**Data on volume per atom and density for crystals that contain hafnium**

The table lists the volume per atom and density of 11 crystals that contain hafnium, calculated with PBE in VASP. Unlike the other columns, the mean atomic mass comes directly from the formula, not from the calculations.

```
crystal            volume per atom (Å³)  density (g/cm³)  mean atomic mass (u)
HfO7 (Fm-3m)                        8.6              7.0                    36
HfSi4 (I4/mmm)                     20.6              4.7                    58
Zr2HfS6 (P-31m)                    25.2              4.0                    61
HfB2 (I4/mmm)                      12.2              9.1                    67
ZrHfS3 (R3m)                       27.1              4.5                    73
Hf3H4 (P4/mmm)                     14.8              8.7                    77
Hf2O3 (P2_12_12)                   12.0             11.2                    81
Hf3TiO3 (R-3m)                     12.7             11.8                    90
KHf (CsCl type)                    32.1              5.6                   109
ZrHf2Ge3 (I4/mmm)                  23.9              7.7                   111
Hf2TiTe5 (F-43m)                   54.1              4.0                   130
```

The 3 crystals that contain oxygen have a mean density of 10.0 g/cm³, the others one of 6.0 g/cm³. A larger volume per atom mostly goes with a lower density. Compared with HfO7, Hf3TiO3 has a larger volume per atom, 12.7 Å³ against 8.6 Å³, and nevertheless a higher density, 11.8 g/cm³ against 7.0 g/cm³. Hf3TiO3 is the denser of the two despite its larger volume per atom, because its mean atomic mass is higher: 90 u against 36 u for HfO7. KHf and Zr2HfS6 break the trend as well: the volume per atom of KHf is larger (32.1 Å³ against 25.2 Å³), while its density is higher (5.6 g/cm³ against 4.0 g/cm³). A larger volume per atom would lower the density of KHf, but its atoms weigh 109 u on average, compared with 61 u for Zr2HfS6. The heavier atoms make KHf the denser of the two.